This section reports calculated degree of spin polarisation near the Fermi level and maximum atomic spin moment for 13 crystals of space group P4/mmm. All values were obtained with SCAN as implemented in GPAW 26.7.0. The geometries were taken from an earlier relaxation carried out with PBEsol.

| crystal | degree of spin polarisation (%) | max. spin moment of an atom (μB) |
|---|---|---|
| Al2CoNi | 28.81 | 1.0 |
| FePd | 53.63 | 3.2 |
| CoNi6Pt | 64.69 | 2.0 |
| CoPt | 58.50 | 2.2 |
| Fe2CoPd | 40.37 | 3.1 |
| Mn6ZnSnC2 | 25.84 | 2.9 |
| Al3CoCu2 | 24.27 | 0.9 |
| CoPd | 64.91 | 2.1 |
| Mn6ZnGaC2 | 15.59 | 3.0 |
| CoAg | 37.13 | 2.0 |
| CoSi | 43.88 | 0.8 |
| MnCoNi6 | 47.54 | 3.5 |
| AlCo2Ir | 7.73 | 1.3 |

At the two ends of the range in degree of spin polarisation near the Fermi level are AlCo2Ir, with 7.73 %, and CoPd, with 64.91 %. In this table, the degree of spin polarisation near the Fermi level shows no clear dependence on the maximum atomic spin moment.